**Computed band gaps of crystals of space group R-3**

The values in the table were obtained from RPBE calculations in SIESTA and cover the band gaps of 10 crystals of space group R-3. The geometries came from an earlier relaxation with PBEsol. The mean atomic mass in the table was not a result of the calculations but followed from the formula of each crystal.

```
crystal    band gap (eV)  mean atomic mass (u)
CaSnO3             3.284                  41.4
La2AlRuO6          0.000                  50.2
AlRuBi2O6          0.000                  64.2
ZnSnO3             1.707                  46.4
CdSnO3             1.267                  55.8
La2AlFeO6          0.303                  45.7
La2ScAlO6          4.409                  44.6
Ge                 0.000                  72.6
MgSnO3             2.878                  38.2
LaMg2TaO6          4.371                  46.4
```

Although their mean atomic mass was almost equal, at 45.7 u for La2AlFeO6 and 46.4 u for LaMg2TaO6, the band gap differed clearly, with 0.303 eV for La2AlFeO6 and 4.371 eV for LaMg2TaO6. Crystals with a higher mean atomic mass mostly had a smaller band gap. Against this tendency, La2ScAlO6 had a higher mean atomic mass than MgSnO3 (44.6 u against 38.2 u) but a band gap that was larger (4.409 eV against 2.878 eV).